Calculated Debye temperature, density and Young's modulus of crystals that contain titanium

We computed the Debye temperature, density and Young's modulus of 11 crystals that contain titanium with PBEsol in VASP 6.6.1. The values are listed below.

\begin{tabular}{lrrrr}
\hline
crystal & structure & elastic Debye temperature (K) & density (g/cm³) & Young's modulus (GPa) \\
\hline
TiNbCo6 & P-6m2 & 540 & 9.117 & 312.4 \\
NaTi2BiO6 & Fm-3m & 582 & 6.143 & 246.9 \\
TiSiO4 & Pmmm & 906 & 4.220 & 350.5 \\
YTiN2 & P4/mmm & 749 & 5.785 & 375.4 \\
Ti2CuW & P4/mmm & 339 & 9.600 & 159.6 \\
TiIrAs & half-Heusler & 330 & 10.318 & 177.9 \\
CaLaTiAlO6 & F-43m & 707 & 5.291 & 298.4 \\
MgTiPt2 & P4/mmm & 340 & 12.616 & 208.4 \\
TiRu2Sn & Heusler & 455 & 10.165 & 299.1 \\
MgTiO3 & C2/m & 644 & 3.834 & 179.2 \\
HfTi2B6 & R-3m & 958 & 7.041 & 586.9 \\
\hline
\end{tabular}

Looking down the table, one sees that the Debye temperature mostly runs opposite to the density: crystals with a higher density usually have a lower Debye temperature. The trend does not hold for HfTi2B6 and MgTiO3. Although HfTi2B6 has the higher density of the two (7.041 g/cm³ against 3.834 g/cm³), its Debye temperature is higher than that of MgTiO3 (958 K against 644 K). The mean density is 4.872 g/cm³ for the 4 crystals that contain oxygen and 9.235 g/cm³ for all other entries. At the two ends of the range in density are MgTiPt2, with 12.616 g/cm³, and MgTiO3, with 3.834 g/cm³.